Crystals that contain copper: minimum direct gaps

The table below lists the minimum direct gaps of 7 crystals that contain copper, as calculated with vdW-DF2 in SIESTA 5.4.2. Prior to these calculations, all structures were relaxed with PBEsol. The column of mean atomic mass is obtained from the formula of each crystal rather than from the calculations.

| crystal | structure | mean atomic mass (u) | minimum direct gap (eV) |
|---|---|---|---|
| BeCuN | P2_1/c | 28.86 | 1.39 |
| CuScO2 | R-3m | 35.12 | 2.46 |
| YCuO2 | R-3m | 46.11 | 3.02 |
| ZnCu2GeS4 | I-42m | 49.17 | 0.59 |
| LaCuO2 | R-3m | 58.61 | 2.68 |
| GaInCu2Te4 | I-4 | 102.75 | 0.24 |
| K2LuCuI6 | Fm-3m | 107.81 | 2.09 |

The minimum direct gap ranges from 0.24 eV for GaInCu2Te4 to 3.02 eV for YCuO2. Within this set of crystals, the mean atomic mass does not appear to depend on the minimum direct gap in any systematic way. The 3 crystals that contain oxygen have a mean minimum direct gap of 2.72 eV, compared with 1.08 eV for the remainder.